With PBE in VASP, the maximum shift of a host atom and density of states near the Fermi level were calculated for 13 cobalt vacancies. The table collects the results.

<table>
<tr><th>crystal</th><th>crystal structure</th><th>defect</th><th>max. shift of a host atom (Å)</th><th>DOS within 0.4 eV of the Fermi level (states/eV per atom)</th></tr>
<tr><td>Al5Co</td><td>P2/m</td><td>Co vacancy, +2% biaxial strain in the (001) plane, cell of 23 atoms</td><td>0.17</td><td>0.45</td></tr>
<tr><td>CoNiSi4</td><td>R-3m</td><td>Co vacancy, cell of 23 atoms</td><td>0.14</td><td>0.27</td></tr>
<tr><td>Co2Ir</td><td>Immm</td><td>Co vacancy, +4.5% biaxial strain in the (010) plane, cell of 23 atoms</td><td>0.14</td><td>1.59</td></tr>
<tr><td>CoPd</td><td>R-3m</td><td>Co vacancy, cell of 31 atoms</td><td>0.09</td><td>1.26</td></tr>
<tr><td>Fe2Co2NiPt</td><td>P4mm</td><td>Co vacancy (13-fold site), cell of 23 atoms</td><td>0.08</td><td>0.88</td></tr>
<tr><td>Al2CoNi</td><td>Imm2</td><td>Co vacancy (site 3 of 3), cell of 23 atoms</td><td>0.07</td><td>0.51</td></tr>
<tr><td>TaNbCo4</td><td>F-43m</td><td>Co vacancy, cell of 23 atoms</td><td>0.07</td><td>1.55</td></tr>
<tr><td>TaNbCo6</td><td>P4/mmm</td><td>Co vacancy (next to 8 Co and 4 Nb), cell of 31 atoms</td><td>0.07</td><td>1.12</td></tr>
<tr><td>NbCo2</td><td>cubic Laves</td><td>Co vacancy, cell of 23 atoms</td><td>0.06</td><td>1.61</td></tr>
<tr><td>Al2CoRh</td><td>P4/mmm</td><td>Co vacancy, cell of 31 atoms</td><td>0.06</td><td>0.35</td></tr>
<tr><td>YGa5Co</td><td>P4/mmm</td><td>Co vacancy, cell of 27 atoms</td><td>0.05</td><td>0.40</td></tr>
<tr><td>CoRu2Mo</td><td>P4/mmm</td><td>Co vacancy, cell of 31 atoms</td><td>0.03</td><td>0.96</td></tr>
<tr><td>CoSi2</td><td>fluorite</td><td>Co vacancy, cell of 23 atoms</td><td>0.03</td><td>0.36</td></tr>
</table>

Between density of states near the Fermi level and maximum shift of a host atom there is no evident trend across the listed crystals. For the Co vacancy in Co2Ir the density of states near the Fermi level is 1.59 states/eV per atom, for the Co vacancy in NbCo2 it is 1.61 states/eV per atom, almost the same. The maximum shift of a host atom differs clearly, with 0.14 Å for the Co vacancy in Co2Ir and 0.06 Å for the Co vacancy in NbCo2.